## Computed Young's modulus and volume per atom across crystals that contain magnesium

The table lists the Young's modulus and volume per atom of 18 crystals that contain magnesium, calculated with PET-OMat-S+D3(BJ) in UPET.

| crystal | structure | Young's modulus (GPa) | volume per atom (Å³) |
|---|---|---|---|
| Mg3Zn2CdHg2Te8 | C2 | 38.0 | 32.403 |
| Mg8Te7Se | Pmm2 | 28.4 | 32.043 |
| Mg2AsCl | R3m | 24.3 | 25.319 |
| Mg5ZnHg2Se4S4 | P1 | 45.0 | 24.420 |
| SrCa2MgSi2 | Pmc2_1 | 64.7 | 25.517 |
| Mg2PI | R3m | 25.2 | 28.936 |
| NaLaMg4As4 | P2/m | 84.2 | 23.308 |
| MgS | zinc blende | 50.0 | 22.248 |
| Mg4SiGeSn2N8 | P1 | 177.0 | 12.554 |
| Mg4Te2SeS | P-42m | 36.4 | 28.165 |
| Mg3ZnO4 | Pm-3m | 278.1 | 9.504 |
| Y2MgS4 | spinel | 64.0 | 24.056 |
| MgZn2Cd2Te5 | R3m | 38.8 | 31.714 |
| MgSn2I3Br3 | P31m | 24.9 | 34.612 |
| Mg4TeSe2S | Pm | 39.9 | 26.430 |
| MgCdI4 | C2/m | 24.3 | 34.703 |
| Mg3HgSe4 | P-43m | 37.1 | 26.714 |
| MgSiP2 | I-42d | 85.4 | 20.398 |

At 34.703 Å³, the volume per atom of MgCdI4 is the largest in the set. That of Mg3ZnO4, 9.504 Å³, is the smallest. The volume per atom is mostly smaller where the Young's modulus is higher, though not in every case. Mg3Zn2CdHg2Te8 and Mg2AsCl run against this tendency: Mg3Zn2CdHg2Te8 has the higher Young's modulus (38.0 GPa against 24.3 GPa), yet its volume per atom is larger (32.403 Å³ against 25.319 Å³).